Using UPET 0.3.1 at the PET-OMAD-S level, we obtain the Grüneisen parameter and shear modulus for 12 crystals of the CsCl type. The table below summarizes them.

| crystal | Grüneisen parameter at 300 K | shear modulus (GPa) |
|---|---|---|
| BeNi | 1.51 | 86.41 |
| HfBe | 1.14 | 76.42 |
| ScIr | 1.77 | 64.03 |
| AlNi | 2.07 | 61.54 |
| VW | 1.64 | 61.28 |
| VMo | 1.63 | 50.91 |
| ScZn | 1.36 | 41.21 |
| YAg | 1.89 | 27.64 |
| RbCl | 2.26 | 11.35 |
| CsCl | 2.30 | 10.53 |
| SrLi | 0.97 | 7.63 |
| BaLi | 0.41 | 6.31 |

The data reveal no systematic link between the Grüneisen parameter and the shear modulus. For the Grüneisen parameter, CsCl marks the upper end of the table at 2.30, and BaLi marks the lower end at 0.41.